# Volume per atom, density and c-axis lattice thermal conductivity at 300 K for crystals that contain nitrogen

Calculated values of volume per atom, density and c-axis lattice thermal conductivity at 300 K for 7 crystals that contain nitrogen follow. Method: PET-MAD-S 1.6. Program: UPET 0.3.1. Mean atomic masses follow from the formulas, not from the calculations.

| crystal | structure | volume per atom (Å³) | density (g/cm³) | mean atomic mass (u) | c-axis lattice thermal conductivity at 300 K (W/(m K)) |
|---|---|---|---|---|---|
| AlN | P4_2/mnm | 10.821 | 3.1 | 20 | 266.07 |
| Sr2BrN | R-3m | 24.627 | 4.5 | 67 | 2.25 |
| ScGaN2 | P-4m2 | 12.899 | 4.6 | 36 | 41.02 |
| Sr2ZnN2 | I4/mmm | 18.918 | 4.7 | 54 | 6.10 |
| CdCN2 | R-3m | 13.188 | 4.8 | 38 | 5.97 |
| Al2GaInN4 | R3m | 11.901 | 5.1 | 37 | 26.18 |
| HfGe2N4 | R3m | 11.085 | 8.1 | 54 | 8.61 |

The highest c-axis lattice thermal conductivity at 300 K belongs to AlN (266.07 W/(m K)), the lowest c-axis lattice thermal conductivity at 300 K to Sr2BrN (2.25 W/(m K)). As a rule, the c-axis lattice thermal conductivity at 300 K is lower where the mean atomic mass is higher. The tendency fails for HfGe2N4 compared with CdCN2: mean atomic mass 54 u against 38 u, yet c-axis lattice thermal conductivity at 300 K 8.61 W/(m K) against 5.97 W/(m K), so its c-axis lattice thermal conductivity at 300 K is higher despite its higher mean atomic mass.